## Crystals of space group Cm compared by effective hole mass, formation energy and effective electron mass

The table below gives the calculated effective hole mass, formation energy and effective electron mass of 12 crystals of space group Cm, obtained with PBE in ABINIT 10.8.3. Note on the columns: the mean atomic mass is taken from the formula, not calculated.

```
crystal       hole mass (mₑ)  mean atomic mass (u)  formation energy (eV/atom)  electron mass (mₑ)
Al3GaB2P6               0.38                    30                      -0.341               0.337
Al2Ga2GeO8              3.15                    30                      -2.209               0.324
Al4GaInN6               0.75                    31                      -0.945               0.244
AlGa2InSe6              0.82                    76                      -0.549               0.160
Al2GaIn2P5              0.24                    51                      -0.417               0.124
MgZnCd6Se5S3            0.31                    78                      -0.724               0.101
Al5Ga3As7P              0.18                    56                      -0.448               0.083
MgCd7Te5Se3             0.20                   105                      -0.578               0.073
Ga2AsP                  0.13                    61                      -0.384               0.054
AlGa7As5P3              0.12                    61                      -0.391               0.054
AlGa6As5P2              0.11                    63                      -0.389               0.048
Ga8As7P                 0.05                    70                      -0.358               0.020
```

In most cases a crystal with a larger effective hole mass also has a larger effective electron mass. Compare AlGa2InSe6 and Al3GaB2P6: 0.82 mₑ against 0.38 mₑ for the effective hole mass, but 0.160 mₑ against 0.337 mₑ for the effective electron mass, so the effective electron mass of AlGa2InSe6 is smaller despite its larger effective hole mass.